I ran PBEsol calculations in SIESTA 5.4.2 for 12 crystals that contain nitrogen, and the table below gives the minimum direct gaps that came out of them. I should add that the structures used here had already been relaxed with r2SCAN. The mean atomic mass is listed only for reference, since it follows from the formula rather than from the calculations.

```
crystal	structure	mean atomic mass (u)	minimum direct gap (eV)
AlN	zinc blende	20.5	4.4
Sc4GaN5	I4/m	32.0	1.3
MgMoN2	P6_3/mmc	37.1	1.6
B2PN	Pmc2_1	16.7	1.0
LaZrNO2	Imma	55.2	1.8
YAl2Ga3N6	P-4m2	36.3	1.7
AgC2N3	Cmcm	29.0	3.2
La2Sc2N3F3	Pm	46.7	2.0
B2PN	R3m	16.7	1.5
ScIn3N4	Pm	55.7	0.8
La2Y2N3F3	Pm	55.5	2.1
AlN	R3m	20.5	4.3
```

No crystal in the table has a minimum direct gap above that of AlN (zinc blende), which is 4.4 eV, or below that of ScIn3N4, which is 0.8 eV. In this set of crystals, knowing the mean atomic mass tells you little about the minimum direct gap. If you separate out the 3 crystals that contain aluminium, their mean minimum direct gap is 3.5 eV, against 1.7 eV for the remaining ones.